**Crystals of space group P4/mmm that contain platinum: calculated c-axis product of resistivity and mean free path, mean nearest-neighbour distance and c-axis Drude plasma energy**

We computed the c-axis product of resistivity and mean free path, mean nearest-neighbour distance and c-axis Drude plasma energy of 7 crystals of space group P4/mmm that contain platinum with PBE in GPAW. The values are listed below. The column with the mean atomic mass contains no calculated values. These follow from the formula of each crystal.

```
crystal  mean atomic mass (u)  c-axis product of resistivity and mean free path (×10⁻¹⁶ Ω m²)  mean nearest-neighbour distance (Å)  c-axis Drude plasma energy (eV)
AgPt                      151                                                           16.69                               2.7906                            4.832
ZnPt                      130                                                            8.08                               2.6886                            8.568
CuPt                      129                                                            9.28                               2.6717                            5.996
FePt                      125                                                           10.35                               2.7003                            6.039
AlCuPt2                   120                                                           16.46                               2.6711                            4.921
AuPt                      196                                                            9.95                               2.8472                            6.200
PtIr                      194                                                            3.66                               2.7645                            8.682
```

The mean nearest-neighbour distance is largest for AuPt (2.8472 Å) and smallest for AlCuPt2 (2.6711 Å). In most cases, a higher mean atomic mass goes together with a larger mean nearest-neighbour distance. The trend does not hold for ZnPt and FePt. Although ZnPt has the higher mean atomic mass of the two (130 u against 125 u), its mean nearest-neighbour distance is smaller than that of FePt (2.6886 Å against 2.7003 Å). The series CuPt 2.6717 Å, AgPt 2.7906 Å, AuPt 2.8472 Å differs in a single element, taken from successive rows of one group, and the mean nearest-neighbour distance grows steadily along it.